**Crystals that contain cadmium compared by minimum direct gap and formation energy**

Calculations with PBEsol+D3, run in SIESTA 5.4.2, supplied the minimum direct gap and formation energy of the 15 crystals that contain cadmium collected in the table below. The mean atomic mass does not come from the calculations at all but simply from the composition in the formula.

| crystal | mean atomic mass (u) | minimum direct gap (eV) | formation energy (eV/atom) |
|---|---|---|---|
| Mg2Zn3CdO6 (P3m1) | 38 | 1.4 | -1.9459 |
| MgCdCl4 (C2/m) | 46 | 4.1 | -1.6516 |
| CdCl2 (R-3m) | 61 | 3.7 | -1.2516 |
| CdSnO2 (P4mm) | 66 | 1.2 | -1.0894 |
| CdAg2SnS4 (I-42m) | 72 | 0.2 | -0.4239 |
| Zn4CdSe4S (Imm2) | 72 | 1.3 | -0.5955 |
| ZnCd3SeS3 (R3m) | 72 | 1.3 | -0.7178 |
| MgCdSe2 (P3m1) | 74 | 1.6 | -0.8564 |
| Cd2PbS3 (I-4m2) | 88 | 1.3 | -0.6218 |
| Cd5TeSe2S2 (I-4m2) | 91 | 0.6 | -0.5187 |
| MgCdTe2 (I-42d) | 98 | 1.7 | -0.5381 |
| Cd4TeSe3 (P-43m) | 102 | 0.6 | -0.4535 |
| Cd3Te2S (I-4m2) | 104 | 0.7 | -0.3708 |
| Cd2TeSe (Pmn2_1) | 108 | 0.5 | -0.3816 |
| Cd4Te3S (Pmm2) | 108 | 0.6 | -0.3560 |

In most cases, the crystals with the larger minimum direct gap turn out to be the ones with the lower formation energy. The trend does not always hold. MgCdTe2 has a larger minimum direct gap than CdSnO2 (1.7 eV against 1.2 eV), yet its formation energy is higher: -0.5381 eV/atom compared with -1.0894 eV/atom. Among the 4 entries that contain magnesium, the mean minimum direct gap is 2.2 eV, while for the others it is 1.1 eV.